## Results for crystals that contain hydrogen: volume per atom and density

We calculated the volume per atom and density of 15 crystals that contain hydrogen. The calculations used PBEsol and were run in VASP 6.6.1. The calculations do not give the mean atomic mass. It is derived from the formula of each crystal.

| crystal | structure | volume per atom (Å³) | mean atomic mass (u) | density (g/cm³) |
|---|---|---|---|---|
| Ta2H | P-4m2 | 12.68 | 121 | 15.84 |
| TmH | rock salt | 14.06 | 85 | 10.04 |
| Sr2H3I | P-3m1 | 18.98 | 51 | 4.45 |
| ZrH2 | P1 | 9.02 | 31 | 5.72 |
| GeSnH6 | P4/mmm | 8.05 | 25 | 5.09 |
| GeSnH6 | P1 | 13.14 | 25 | 3.12 |
| TiH | P4_2/mmc | 9.68 | 24 | 4.19 |
| SrSiH6 | P-1 | 9.52 | 15 | 2.65 |
| SrSiH6 | Fm-3m | 15.04 | 15 | 1.68 |
| NaH | Cmcm | 14.12 | 12 | 1.41 |
| LiHF2 | R-3m | 8.39 | 11 | 2.27 |
| MgH2 | fluorite | 8.75 | 9 | 1.67 |
| Li3H3N2 | R-3m | 5.83 | 6 | 1.85 |
| BeH2 | fluorite | 5.03 | 4 | 1.21 |
| BeH2 | P-1 | 5.84 | 4 | 1.04 |

As a tendency, the density is higher in crystals whose mean atomic mass is higher. Compare NaH with Li3H3N2. The mean atomic mass is 12 u for NaH and 6 u for Li3H3N2. The density is 1.41 g/cm³ for NaH and 1.85 g/cm³ for Li3H3N2, so it is lower for the crystal with the higher mean atomic mass. NaH is less dense than Li3H3N2, although its atoms are heavier. They take up more room. The volume per atom is 14.12 Å³ for NaH and 5.83 Å³ for Li3H3N2. The highest density belongs to Ta2H, at 15.84 g/cm³. The lowest belongs to BeH2 (P-1), at 1.04 g/cm³.